In the following table, 10 crystals of space group P31m that contain arsenic are compared by their lattice parameter a, formation energy and density, as calculated with PET-OMat-S in UPET. As a quantity determined by the formula, the mean atomic mass is not among the calculated results.

| crystal | a (Å) | formation energy (eV/atom) | density (g/cm³) | mean atomic mass (u) |
|---|---|---|---|---|
| AlGa5As6 | 7.023 | -0.352 | 4.805 | 68.8 |
| Ca3Zn6BiAs3P2 | 7.313 | -0.582 | 5.112 | 67.2 |
| Al3In3SbAs2P3 | 7.209 | -0.276 | 4.223 | 65.8 |
| Li3Sc2AlAs3I3 | 6.933 | -0.924 | 4.114 | 61.9 |
| Ga6As3PN2 | 6.470 | -0.193 | 5.184 | 58.5 |
| Al5InAs6 | 7.097 | -0.433 | 3.963 | 58.3 |
| Al3GaB2As6 | 6.620 | -0.160 | 4.272 | 51.8 |
| Al6As5P | 6.965 | -0.501 | 3.405 | 47.3 |
| Al5GaAs2N4 | 5.971 | -0.686 | 3.953 | 34.2 |
| Al6AsP2N3 | 6.068 | -0.647 | 3.030 | 28.4 |

Across the table, the lattice parameter a is usually larger where the mean atomic mass is higher. Against this tendency, the lattice parameter a of Ga6As3PN2 is smaller than that of Al6As5P, 6.470 Å as opposed to 6.965 Å, even though Ga6As3PN2 has the higher mean atomic mass of the two (58.5 u as opposed to 47.3 u). Values of the lattice parameter a extend from 7.313 Å in the case of Ca3Zn6BiAs3P2 to 5.971 Å in the case of Al5GaAs2N4. Separating the 3 crystals that contain nitrogen from the rest gives mean lattice parameter a values of 6.170 Å and 7.023 Å respectively. Such calculations leave open whether all the crystals listed can be made, and some exist only as theoretical structures.